**Calculated electron affinity and ionisation energy for films with (001) faces that contain fluorine**

The electron affinity and ionisation energy of 6 films with (001) faces that contain fluorine were calculated with LDA, using Quantum ESPRESSO, and are collected in the table.

| crystal | crystal structure | film | electron affinity (eV) | ionisation energy (eV) |
|---|---|---|---|---|
| RbF(001) | – | 11 Å, Rb at the surface | 0.9 | 6.07 |
| RbKF2(001) | – | 11 Å, K at the surface | 1.1 | 6.48 |
| RbAgF2(001) | – | 11 Å, Ag at the surface | 5.1 | 6.78 |
| CuAgF4(001) | P2_1/c | 5.3 Å | 6.8 | 6.86 |
| NaF(001) | rock salt | 6.8 Å | 1.3 | 7.17 |
| LiF(001) | rock salt | 17.6 Å | 0.9 | 8.03 |

The ionisation energy of LiF(001), 8.03 eV, is the highest ionisation energy in the set. At the other end lies RbF(001), with 6.07 eV. Within the present data, the electron affinity gives no clear indication of the ionisation energy. A mean ionisation energy of 6.44 eV is found for the 3 crystals that contain rubidium, against 7.35 eV for the rest.